### Calculated Poisson's ratio and mean nearest-neighbour distance of crystals of space group Cmcm

In the following table, 14 crystals of space group Cmcm are compared by their Poisson's ratio and mean nearest-neighbour distance, as calculated with PET-OMAD-S in UPET.

```
crystal	Poisson's ratio	mean nearest-neighbour distance (Å)
MoO3	0.308	1.775
Zr2HfN3	0.263	2.245
Pt6Si2Ge	0.374	2.464
Ga2Tl2Te3Se	0.259	2.748
MgSO4	0.202	1.571
AlWB	0.225	2.159
CaSi	0.197	2.741
AlMoB	0.214	2.149
NaAgS	0.263	2.543
ScVO4	0.267	1.766
NbB	0.206	2.139
Sc3AlGaN5	0.207	2.129
SrSi	0.231	2.842
YGa	0.253	2.801
```

- For the crystals listed, the mean nearest-neighbour distance varies without any clear dependence on the Poisson's ratio.
- At 2.842 Å, SrSi has the largest mean nearest-neighbour distance in the table, and MgSO4, at 1.571 Å, has the smallest.
- MgSO4 and NbB have nearly the same Poisson's ratio (0.202 and 0.206), but their mean nearest-neighbour distance differs clearly: 1.571 Å against 2.139 Å.